**Table of change in volume per atom and distance to the site's neighbours: point defects in crystals that contain silicon**

For 13 point defects in crystals that contain silicon, UPET calculations at the PET-MAD-S 1.6+D3(BJ) level give the change in volume per atom and distance to the site's neighbours shown below.

```
crystal      crystal structure                                          defect  change in volume (%)  mean distance to neighbours (Å)
SiGe2                     F222   25% As, −1% biaxial strain in the (110) plane                 1.672                            2.420
SnSiO4                    Cmmm  6.25% F, +1% biaxial strain in the (001) plane                 1.390                            1.981
HfTiSi2C4                 P3m1                      Ga-doped, cell of 32 atoms                 0.992                            2.055
TiSi2GeO8                   Pm                      Ga-doped, cell of 48 atoms                 0.805                            1.933
RuSi                     P2_13                                        6.25% Re                 0.347                            2.696
Co4Si3Ge                    R3                                        6.25% Ni                 0.206                            2.526
Si3Ge3N8                    Pm                                         6.25% O                 0.147                            1.859
SiGe5N8                     Pm                                         6.25% O                 0.145                            1.883
Ca3SiO                    Imma                                        8.33% In                 0.130                            2.629
Si3GeC2                     C2                                        16.7% As                -0.265                            2.315
Si3Ge6SnPb2               P31m                      Sb-doped, cell of 36 atoms                -0.269                            2.627
Si4SnC5                   P3m1                       N-doped, cell of 40 atoms                -0.535                            1.943
Si4Ge5Sn                   I-4                                         8.33% B                -2.809                            2.131
```

Of all entries, RuSi with 6.25% Re has the largest distance to the site's neighbours (2.696 Å) and Si3Ge3N8 with 6.25% O the smallest (1.859 Å). Sorting by distance to the site's neighbours leaves the change in volume per atom without a clear pattern.